# Table: maximum shift of a host atom, gap between filled and empty levels, outward shift of the neighbours and defect formation energy of sulfur vacancies

For 14 sulfur vacancies, we calculated the maximum shift of a host atom, gap between filled and empty levels, outward shift of the neighbours and defect formation energy with PBE+D3(BJ), using GPAW. The results are collected in the following table.

\begin{tabular}{lrrrrrr}
\hline
crystal & crystal structure & defect & max. shift of a host atom (Å) & gap between filled and empty levels (eV) & mean outward shift of neighbours (Å) & defect formation energy (eV) \\
\hline
Hf5SeS9 & P3m1 & S vacancy (site 8 of 9), cell of 44 atoms & 0.3 & 0.00 & 0.317 & 4.126 \\
ZrHfS4 & P-3m1 & S vacancy (site 4 of 4), cell of 35 atoms & 0.3 & 0.00 & 0.318 & 4.088 \\
WMoSe2S2 & P-6m2 & S vacancy, cell of 23 atoms & 0.0 & 0.26 & -0.040 & 3.746 \\
Hf4TiS10 & C2/m & S vacancy (site 2 of 5), cell of 29 atoms & 0.3 & 0.00 & 0.292 & 3.691 \\
WMoS4 & P-6m2 & S vacancy (next to 3 Mo), +2\% biaxial strain in the (0001) plane, cell of 23 atoms & 0.0 & 0.00 & -0.018 & 3.545 \\
W3MoSe3S5 & Cm & S vacancy (site 3 of 5), cell of 23 atoms & 0.1 & 0.57 & -0.046 & 3.485 \\
Mo2SeS3 & Pmn2\_1 & S vacancy (site 3 of 3), cell of 23 atoms & 0.1 & 0.12 & -0.026 & 3.428 \\
Mo4SeS7 & Pm & S vacancy (site 5 of 7), cell of 23 atoms & 0.0 & 0.17 & -0.026 & 3.380 \\
WMo3Se2S6 & Cm & S vacancy (site 3 of 6), cell of 23 atoms & 0.0 & 0.15 & -0.026 & 3.361 \\
MoSeS & Cm & S vacancy (site 1 of 3), cell of 26 atoms & 0.1 & 0.40 & -0.011 & 3.228 \\
TiSnS4 & P-3m1 & S vacancy (next to 3 Ti), cell of 23 atoms & 0.3 & 0.00 & 0.271 & 2.615 \\
In2SeS & P-3m1 & S vacancy, cell of 31 atoms & 0.3 & 0.52 & -0.252 & 2.560 \\
HfTiSn2S8 & P3m1 & S vacancy (site 4 of 8), cell of 35 atoms & 0.7 & 0.34 & 0.003 & 1.804 \\
NbS2Cl2 & C2/m & S vacancy (site 1 of 2), cell of 29 atoms & 1.1 & 1.21 & -1.086 & 0.835 \\
\hline
\end{tabular}

Looking at the outward shift of the neighbours column, the values range from -1.086 Å for the S vacancy in NbS2Cl2 up to 0.318 Å for the S vacancy in ZrHfS4. The gap between filled and empty levels and the outward shift of the neighbours tend to move in opposite directions: where the gap between filled and empty levels is larger, the outward shift of the neighbours is usually smaller.

This does not hold for the S vacancy in HfTiSn2S8 and the S vacancy in Mo2SeS3. The gap between filled and empty levels of the S vacancy in HfTiSn2S8 is larger (0.34 eV against 0.12 eV), but its outward shift of the neighbours of 0.003 Å is larger than the -0.026 Å of the S vacancy in Mo2SeS3. A further case that runs against the tendency: the S vacancy in MoSeS has a larger gap between filled and empty levels than the S vacancy in Mo4SeS7 (0.40 eV and 0.17 eV), and still its outward shift of the neighbours is larger, at -0.011 Å compared with -0.026 Å for the S vacancy in Mo4SeS7. If you take only the 4 crystals that contain hafnium, the mean outward shift of the neighbours is 0.232 Å, compared with -0.126 Å for the rest.

We treat neutral defects only, with energies for atoms exchanged with the pure elements.